## Table: density of states near the Fermi level and defect formation energy of point defects in crystals that contain platinum

Below are 16 point defects in crystals that contain platinum with their density of states near the Fermi level and defect formation energy. All values were calculated with PBEsol in GPAW 26.7.0.

\begin{tabular}{lrrrr}
\hline
crystal & crystal structure & defect & DOS within 0.4 eV of the Fermi level (states/eV per atom) & defect formation energy (eV) \\
\hline
PdPt3Si2 & Amm2 & Pd-on-Pt antisite (site 1 of 4), cell of 36 atoms & 0.2 & -0.07 \\
AlCuPt2 & P4/mmm & Pt vacancy, cell of 31 atoms & 0.2 & 2.06 \\
Al3Pt2 & P-3m1 & Pt vacancy, cell of 29 atoms & 0.2 & 0.68 \\
Al6Pt3Ir & P3m1 & Pt vacancy (site 1 of 3), cell of 29 atoms & 0.3 & 2.93 \\
In7Pt3 & Im-3m & Pt interstitial, cell of 41 atoms & 0.3 & 2.26 \\
Pt2Si & I4/mmm & Si vacancy, cell of 23 atoms & 0.3 & 2.76 \\
Al4CuPt & P4/mmm & H interstitial, cell of 25 atoms & 0.3 & 0.33 \\
HfPtSi2 & Pmn2\_1 & Hf vacancy, cell of 31 atoms & 0.3 & 2.37 \\
In2Pt & antifluorite & In vacancy, cell of 23 atoms & 0.4 & 1.86 \\
AlPt5P & P4/mmm & Pt-on-Al antisite, cell of 28 atoms & 0.4 & 3.63 \\
Al8Cu2PtRu & C222 & Al vacancy (next to 11 Al, 2 Cu and 2 Pt), cell of 35 atoms & 0.4 & 1.32 \\
BaPtAs & P2\_13 & Pt vacancy, cell of 23 atoms & 0.4 & 1.43 \\
CuPt & R-3m & Pt vacancy, cell of 31 atoms & 0.5 & 1.72 \\
Cu6PtRh & P-6m2 & Cu vacancy (site 2 of 2), cell of 23 atoms & 0.6 & 1.37 \\
FePt & P4/mmm & Fe-on-Pt antisite, cell of 32 atoms & 0.8 & 1.16 \\
FeCo6Pt & P4/mmm & Fe vacancy, cell of 31 atoms & 1.2 & 2.13 \\
\hline
\end{tabular}

As far as this table goes, knowing the defect formation energy of a crystal tells you little about its density of states near the Fermi level. The defect formation energy is highest for the Pt-on-Al antisite in AlPt5P, at 3.63 eV, and lowest for the Pd-on-Pt antisite in PdPt3Si2, at -0.07 eV.

For clarity, the defects are neutral and their energies assume atoms are exchanged with the pure elements.